Minimum optical phonon frequency, volume per atom and maximum zone-centre phonon frequency without LO shift in crystals of two elements

For 14 crystals of two elements, the minimum optical phonon frequency, volume per atom and maximum zone-centre phonon frequency without LO shift given below were obtained from SevenNet-0 calculations performed in SevenNet 0.13.0.

| crystal | structure | min. optical phonon at Γ (cm⁻¹) | volume per atom (Å³) | max. phonon at Γ, no LO shift (cm⁻¹) |
|---|---|---|---|---|
| Ni3Ir | R-3m | 69.5 | 12.1 | 286.45 |
| IrO2 | rutile | 124.9 | 11.0 | 676.11 |
| ZrN | NiAs type | 84.4 | 12.7 | 377.09 |
| LiGa2 | P6/mmm | 68.5 | 16.9 | 143.02 |
| PdSi | P2_13 | 38.7 | 14.4 | 236.94 |
| FePd | R-3m | 100.1 | 13.8 | 239.57 |
| SrPb3 | Cu3Au type | 17.6 | 32.0 | 81.61 |
| Th2Zn | I4/mcm | 50.0 | 27.0 | 175.86 |
| SrSi2 | P4_132 | 36.0 | 23.6 | 323.39 |
| ThPt3 | Cu3Au type | 53.7 | 19.1 | 127.25 |
| TiNb7 | P2/m | 56.8 | 18.1 | 154.44 |
| ZrO2 | P2_1/c | 105.7 | 12.2 | 688.64 |
| Al3Cu5 | P2/m | 85.2 | 12.8 | 326.26 |
| Fe3Ni4 | C2/m | 85.3 | 11.0 | 267.61 |

The data show a tendency for the volume per atom to be smaller in crystals whose minimum optical phonon frequency is higher. FePd and Ni3Ir run counter to this trend. The minimum optical phonon frequency is 100.1 cm⁻¹ for FePd and 69.5 cm⁻¹ for Ni3Ir, whereas the volume per atom is 13.8 Å³ and 12.1 Å³, so that the volume per atom of FePd is larger despite its higher minimum optical phonon frequency.